So far, 16 films with (010) faces that contain selenium have been calculated with HSE06@PBE in GPAW, and their band gap, ionisation energy and electron affinity are listed in the table. Before these calculations, all structures were relaxed with PBE.

```
crystal               crystal structure                     film  band gap (eV)  ionisation energy (eV)  electron affinity (eV)
Ge3TeSeS(010)                        Cm                    6.0 Å           1.06                    5.32                     4.3
Zn2Cd2Hg2Te3Se3(010)                  –   9 Å, Se at the surface           1.42                    5.81                     4.4
Cd3Te2Se(010)                      Imm2                   20.6 Å           1.49                    5.75                     4.3
TlAgSe(010)                        Pnma                    7.0 Å           1.73                    5.29                     3.6
ZnCd3Te2Se2(010)                     Cm                    6.6 Å           2.18                    5.94                     3.8
BeCd2Se2S(010)                     Imm2                   12.3 Å           2.19                    6.00                     3.8
BaSeS(010)                           Cc                    9.9 Å           2.24                    4.99                     2.7
AlAgTeSe(010)                        Cc                   13.2 Å           2.29                    6.03                     3.7
ZnBe3TeSe2S(010)                     Cm                   15.2 Å           2.52                    6.20                     3.7
Zn2SeS(010)                      Pmc2_1                   13.7 Å           2.64                    6.41                     3.8
BaAg2SnSe4(010)                    I222                    3.9 Å           2.67                    6.35                     3.7
Zn2CdSe2S(010)                       Cm                    6.1 Å           2.74                    6.45                     3.7
BiSeCl(010)                        Pnma                    8.3 Å           2.83                    6.47                     3.6
Cd4Se3S(010)                         Cm                    4.3 Å           2.97                    6.58                     3.6
Zn4TeSeS2(010)                       Cm                    6.1 Å           2.98                    6.36                     3.4
Zr2SeO3(010)                          –  10 Å, Se at the surface           3.02                    6.97                     3.9
```

Ranked by ionisation energy, Zr2SeO3(010) stands at the top with 6.97 eV and BaSeS(010) at the bottom with 4.99 eV. With some exceptions, the crystals whose band gap is larger also show a higher ionisation energy. For BaSeS(010) and Zn2Cd2Hg2Te3Se3(010), things go the other way: BaSeS(010) leads in band gap with 2.24 eV against 1.42 eV, but its ionisation energy is lower, at 4.99 eV compared with 5.81 eV.